Results for crystals of space group P4_2/mnm that contain oxygen: band gap, lattice parameter a and density

We calculated the band gap, lattice parameter a and density of 6 crystals of space group P4_2/mnm that contain oxygen with vdW-DF-cx, using SIESTA. The values are collected below. Only the mean atomic mass is not a calculated value. It is derived from the formula.

```
crystal  band gap (eV)  a (Å)  mean atomic mass (u)  density (g/cm³)
SiO2               5.0   4.20                  20.0             4.17
TiO2               1.8   4.59                  26.6             4.25
CrO2               0.0   4.40                  28.0             4.96
GeO2               0.8   4.47                  34.9             5.93
ZnO                1.0   5.54                  40.7             5.35
HfO2               3.8   4.83                  70.2             9.29
```

At the two ends of the lattice parameter a range are ZnO, with 5.54 Å, and SiO2, with 4.20 Å. There is a general tendency for the lattice parameter a to be larger in crystals where the mean atomic mass is higher. CrO2 and TiO2 break the pattern. CrO2 has the higher mean atomic mass, 28.0 u to 26.6 u, but its lattice parameter a is smaller, 4.40 Å to 4.59 Å.